Below are the density and volume per atom of 14 crystals that contain titanium. They were calculated with VASP, using PBE+rVV10L.

| crystal | density (g/cm³) | volume per atom (Å³) |
|---|---|---|
| Li4TiS4 (I-42m) | 1.86 | 20.229 |
| TiSi (Pnma) | 4.26 | 14.805 |
| Sr2HfTiO6 (P4mm) | 6.28 | 13.153 |
| ZrHfTi2O8 (P1) | 6.20 | 11.008 |
| Sr2TiBr2N2 (I4/mmm) | 4.84 | 20.140 |
| TiTaW2 (P4/mmm) | 15.03 | 16.475 |
| Ca2TiRuO6 (I4/m) | 4.71 | 11.456 |
| TiAg (P4/nmm) | 7.53 | 17.178 |
| ZrTiO4 (Pc) | 5.06 | 11.098 |
| TiN (rock salt) | 5.40 | 9.522 |
| Ba2TiTaO6 (P4/mmm) | 7.35 | 13.549 |
| Sr2ZrTiO6 (P4mm) | 5.09 | 13.387 |
| ZrTiSe4 (Imma) | 5.26 | 23.931 |
| HfTiO4 (Pc) | 7.36 | 10.918 |

The density showed no clear dependence on volume per atom across the table. The density of each crystal followed from its mean atomic mass in u divided by its volume per atom in Å³, times 1.6605 for a result in g/cm³. It was not shown by calculations of this kind that all of these crystals can be made, and some exist only on paper.